# Crystals with the zinc-blende structure: band gaps

The table lists the band gaps of 6 crystals with the zinc-blende structure, calculated with PBEsol in the unnamed plane-wave code. The mean atomic mass is not a calculated result. It follows from the formula.

| crystal | band gap (eV) | mean atomic mass (u) |
|---|---|---|
| InAs | 0.0 | 94.9 |
| HfN | 0.0 | 96.2 |
| TiSe | 0.0 | 63.4 |
| LaN | 1.1 | 76.5 |
| ScBi | 1.3 | 127.0 |
| TlBr | 2.8 | 142.1 |

In most cases, a crystal whose band gap is larger also has a higher mean atomic mass. LaN and HfN run against this tendency. LaN has the larger band gap, 1.1 eV against 0.0 eV, but its mean atomic mass, 76.5 u, is lower than the 96.2 u of HfN.